Films with (110) faces: mean nearest-neighbour distance and surface energy

The values in the table come from PET-OMAD-S calculations in UPET and give the mean nearest-neighbour distance and surface energy of 6 films with (110) faces.

| crystal | crystal structure | film | mean nearest-neighbour distance (Å) | surface energy (J/m²) |
|---|---|---|---|---|
| MgO(110) | rock salt | 10.5 Å | 2.06 | 2.321 |
| Al2PtRh(110) | P4/mmm | 6.6 Å | 2.55 | 1.322 |
| CdTe(110) | zinc blende | 13.9 Å | 2.78 | 0.257 |
| BaCaSi4(110) | C222_1 | 19.5 Å | 2.62 | 0.651 |
| CsRb3(110) | Fm-3m | 16.0 Å | 4.84 | 0.043 |
| ZrTiC2(110) | P4/mmm | 6.8 Å | 2.18 | 1.743 |

CsRb3(110) has the largest mean nearest-neighbour distance in the table, 4.84 Å, and MgO(110) has the smallest, 2.06 Å. Ranked by surface energy, the crystals stand in precisely the opposite order to their ranking by mean nearest-neighbour distance.